**Table of density, bulk modulus and Young's modulus for crystals of space group P6_3/mmc**

The table below gives the density, bulk modulus and Young's modulus of 13 crystals of space group P6_3/mmc. I calculated all values with PET-OMat-S in UPET.

| crystal | density (g/cm³) | bulk modulus (GPa) | Young's modulus (GPa) |
|---|---|---|---|
| LiMg2 | 1.43 | 26.8 | 43 |
| Mg | 1.77 | 29.4 | 42 |
| AlInS3 | 3.75 | 77.6 | 85 |
| Al3Rh | 4.91 | 130.6 | 137 |
| ZrC | 5.55 | 167.8 | 191 |
| ScMoC2 | 6.16 | 219.9 | 349 |
| GaInO3 | 6.43 | 165.7 | 190 |
| LaZn3SiPb | 7.23 | 58.2 | 31 |
| Nb4GeC3 | 7.67 | 233.6 | 342 |
| TiMo2N3 | 7.83 | 313.1 | 480 |
| Nb2CrCo3 | 8.86 | 200.9 | 250 |
| TaC | 12.14 | 241.4 | 190 |
| AlW3C2 | 13.33 | 231.2 | 264 |

Of the crystals in the table, AlW3C2 has the highest density (13.33 g/cm³) and LiMg2 the lowest (1.43 g/cm³). The table shows a general trend of higher bulk moduli in crystals with higher densities. Compared with ZrC, LaZn3SiPb has a higher density, 7.23 g/cm³ against 5.55 g/cm³. Its bulk modulus, however, is lower: 58.2 GPa for LaZn3SiPb and 167.8 GPa for ZrC. AlW3C2 and TiMo2N3 also depart from the tendency. Although the density of AlW3C2 is higher, at 13.33 g/cm³ compared with 7.83 g/cm³ for TiMo2N3, its bulk modulus (231.2 GPa) is lower than that of TiMo2N3 (313.1 GPa). Averaged over the 5 crystals that contain carbon, the density is 8.97 g/cm³. For the rest of the table, the mean is 5.28 g/cm³.